Below you will find 7 oxygen interstitials in crystals that contain antimony, together with their maximum shift of a host atom and gap between filled and empty levels. These numbers were calculated using VASP and PBEsol.

```
crystal     crystal structure                            defect  max. shift of a host atom (Å)  gap between filled and empty levels (eV)
In5SbAs4                  R3m  O interstitial, cell of 31 atoms                          0.543                                      0.00
AlIn2Sb2As               P3m1  O interstitial, cell of 25 atoms                          0.472                                      0.02
Li2CuSb                 F-43m  O interstitial, cell of 33 atoms                          0.483                                      0.18
Al3InSb4                P-43m  O interstitial, cell of 33 atoms                          0.572                                      0.79
Al4Sb3As                P-43m  O interstitial, cell of 33 atoms                          0.559                                      0.80
SrSb2O6                 P-31m  O interstitial, cell of 28 atoms                          0.862                                      1.84
Ta2NbSbO10                 Cm  O interstitial, cell of 29 atoms                          0.659                                      2.27
```

The largest maximum shift of a host atom in this table is that of the O interstitial in SrSb2O6, 0.862 Å, while the smallest is that of the O interstitial in AlIn2Sb2As, 0.472 Å. There is a tendency here: the larger the gap between filled and empty levels, the larger the maximum shift of a host atom. It does not hold for every pair. Compared with the O interstitial in In5SbAs4, the O interstitial in AlIn2Sb2As has the larger gap between filled and empty levels (0.02 eV against 0.00 eV), yet its maximum shift of a host atom of 0.472 Å is smaller than the 0.543 Å of the O interstitial in In5SbAs4. Among the crystals in the table, 3 contain arsenic. Their mean maximum shift of a host atom is 0.525 Å, whereas the mean for the others is 0.644 Å.